# Mean nearest-neighbour distance and density for a set of crystals of four elements

Below are the mean nearest-neighbour distance and density of 20 crystals of four elements. The values are results of MS-B86bl calculations carried out with VASP. The column of mean atomic mass is derived from the formula of each crystal rather than calculated.

```
crystal       structure  mean atomic mass (u)  mean nearest-neighbour distance (Å)  density (g/cm³)
ZnCd2C3N6          C2/m                  34.2                               1.5119            4.432
YAlCO            P6_3mc                  36.0                               2.0109            4.406
YScCO            P6_3mc                  40.5                               2.1879            4.280
ZnSiAsP      I2_12_12_1                  49.8                               2.3274            4.058
Sr2ZrHfO6          I4/m                  54.1                               2.1958            6.389
Ga2Cu2SeS3           C2                  55.2                               2.3196            4.657
YInCO            P6_3mc                  57.9                               2.2440            6.043
AlIn3P3N           P3m1                  59.8                               2.3614            4.489
Ga2InAsP2         I-4m2                  65.2                               2.4432            4.641
Li2InSbSe4        I-4m2                  70.8                               2.7946            5.189
HfTaVC3            Imm2                  74.4                               2.1848           11.374
Zr2Ti2CuAg         P4mm                  74.9                               2.8035            6.811
HfTaNbC3           Imm2                  81.4                               2.2460           11.747
HfTaMoC3           Imm2                  81.9                               2.2226           12.141
AlNiCuIr           Pmmm                  85.4                               2.5145           11.523
ZnHgSeS            P3m1                  94.3                               2.4402            6.305
Ga3In4BSb8         P3m1                 103.3                               2.6040            5.568
TaAlCoIr           P4mm                 114.8                               2.5509           14.005
GeBi2Te2Se2        R-3m                 129.1                               2.9155            7.675
SnPbTeSe             Pc                 133.1                               2.9354            6.850
```

Crystals with a larger mean nearest-neighbour distance mostly also have a higher mean atomic mass. One exception is ZnSiAsP. Its mean nearest-neighbour distance is larger than that of HfTaVC3 (2.3274 Å against 2.1848 Å), but its mean atomic mass, 49.8 u, is lower than that of HfTaVC3, 74.4 u. The largest mean nearest-neighbour distance in the table is that of SnPbTeSe, 2.9354 Å, and the smallest is that of ZnCd2C3N6, 1.5119 Å.